Films with (110) faces compared by work function and density of states near the Fermi level

Listed are 12 films with (110) faces together with their work function and density of states near the Fermi level. The values were calculated in VASP 6.6.1 with r2SCAN. Relaxation of the crystal structures had been carried out beforehand with LDA.

| crystal | crystal structure | film | work function (eV) | DOS within 0.2 eV of the Fermi level (states/eV per atom) |
|---|---|---|---|---|
| HgPd(110) | P4/mmm | 12.7 Å | 4.4 | 0.252 |
| Si2Sn(110) | I4_1/amd | 7.0 Å | 4.3 | 0.366 |
| Al2CuAg(110) | P4mm | 8.0 Å | 4.4 | 0.355 |
| Fe2CoNi(110) | P4/mmm | 6.0 Å | 4.9 | 0.639 |
| TmZn(110) | CsCl type | 4.9 Å | 3.3 | 1.696 |
| AlCo(110) | CsCl type | 5.9 Å | 4.9 | 0.695 |
| AlRu(110) | CsCl type | 10.5 Å | 4.8 | 0.873 |
| W2Mo(110) | Cmme | 5.1 Å | 4.3 | 0.883 |
| MgAl2Ru3(110) | – | 12 Å, Mg at the surface | 4.0 | 0.998 |
| LaAlGe(110) | I4_1md | 7.6 Å | 3.6 | 0.466 |
| NbAlRu2(110) | Heusler | 6.4 Å | 4.5 | 0.683 |
| TiN(110) | rock salt | 7.4 Å | 2.9 | 0.462 |

No consistent relation between the work function and the density of states near the Fermi level can be seen in these data. The highest density of states near the Fermi level in the table belongs to TmZn(110) (1.696 states/eV per atom), the lowest to HgPd(110) (0.252 states/eV per atom).